Work function and density of states near the Fermi level of films that contain molybdenum

The table below gives the work function and density of states near the Fermi level of 10 films that contain molybdenum. All values were obtained from PBE calculations carried out in CP2K 2026.2. Structural relaxation had been performed separately, using PBEsol, before the properties were calculated.

```
crystal,crystal structure,film,work function (eV),DOS within 0.2 eV of the Fermi level (states/eV per atom)
MoB4(110),Immm,15.2 Å,5.046,0.186
Ta6Mo(001),C2/m,21.7 Å,3.835,1.071
TaMo4(0001),R-3m,9.1 Å,3.474,0.739
MoP2(010),Cmc2_1,16.7 Å,4.915,0.229
WMoB4(11-20),R3m,6.0 Å,4.942,0.419
TaMo(110),CsCl type,18.1 Å,4.656,0.757
MoN(11-20),P6_3/mmc,7.1 Å,3.997,0.592
HfMoSi(010),Pnma,5.2 Å,4.033,0.911
ZrMoN2(11-20),P-6m2,4.4 Å,3.651,0.744
HfMoN2(11-20),P-6m2,7.3 Å,4.085,0.543
```

A higher density of states near the Fermi level is, on the whole, accompanied by a smaller work function. TaMo(110) and MoN(11-20) depart from this pattern: with 0.757 states/eV per atom against 0.592 states/eV per atom, TaMo(110) has the higher density of states near the Fermi level, yet its work function of 4.656 eV is larger than the 3.997 eV found for MoN(11-20).